For 7 point defects in crystals that contain tungsten, the distance to the site's neighbours and maximum gap near the Fermi level were calculated with r2SCAN using VASP 6.6.1, and the results are collected in the table below.

| crystal | crystal structure | defect | mean distance to neighbours (Å) | max. gap near the Fermi level (eV) |
|---|---|---|---|---|
| SrWO4 | I4_1/a | 12.5% N | 1.859 | 2.6 |
| WO3 | P6/mmm | 16.7% Hf | 2.033 | 0.7 |
| Sr2NiWO6 | I4/m | Zn-doped, cell of 40 atoms | 2.072 | 2.3 |
| In6WO12 | R-3 | 4.17% N | 2.269 | 1.6 |
| CaWO4 | I4_1/a | Se-doped, cell of 24 atoms | 2.326 | 2.8 |
| WO2 | – | 12.5% P, sheet | 2.412 | 1.2 |
| Lu6WO12 | R-3 | 4.17% S | 2.506 | 2.5 |

There is no evident trend linking the distance to the site's neighbours to the maximum gap near the Fermi level across these entries. Of the crystals listed, Lu6WO12 with 4.17% S has the largest distance to the site's neighbours, at 2.506 Å, and SrWO4 with 12.5% N the smallest distance to the site's neighbours, at 1.859 Å.